Outward shift of the neighbours and gap between filled and empty levels of sulfur vacancies

This table summarizes calculated values of outward shift of the neighbours and gap between filled and empty levels for 8 sulfur vacancies. Each value comes from r2SCAN, as implemented in VASP 6.6.1.

| crystal | crystal structure | defect | mean outward shift of neighbours (Å) | gap between filled and empty levels (eV) |
|---|---|---|---|---|
| K2Sb4S7 | C2/c | S vacancy (site 1 of 4), cell of 25 atoms | -0.3 | 1.175 |
| ZnCd3Se2S2 | P3m1 | S vacancy (next to 1 Cd and 3 Zn), cell of 31 atoms | 0.0 | 1.411 |
| PbS | rock salt | S vacancy, cell of 31 atoms | -0.1 | 0.000 |
| Pb4Se3S | P4/mmm | S vacancy, cell of 31 atoms | 0.0 | 0.000 |
| Cd2SeS | P3m1 | S vacancy (site 1 of 2), cell of 31 atoms | -0.3 | 1.393 |
| ScZrAgS4 | Imma | S vacancy (next to 1 Ag, 1 Sc and 2 Zr), cell of 27 atoms | -0.4 | 0.974 |
| Ga4Se3S | – | S vacancy, sheet, cell of 31 atoms | -0.2 | 1.190 |
| ZnHgSeS | R3m | S vacancy, cell of 27 atoms | 0.0 | 0.692 |

The crystals the S vacancy in ZnCd3Se2S2 and the S vacancy in Cd2SeS have nearly the same gap between filled and empty levels, 1.411 eV and 1.393 eV, yet their outward shifts of the neighbours differ clearly, at 0.0 Å and -0.3 Å. For these crystals, the gap between filled and empty levels and the outward shift of the neighbours appear to vary independently of one another.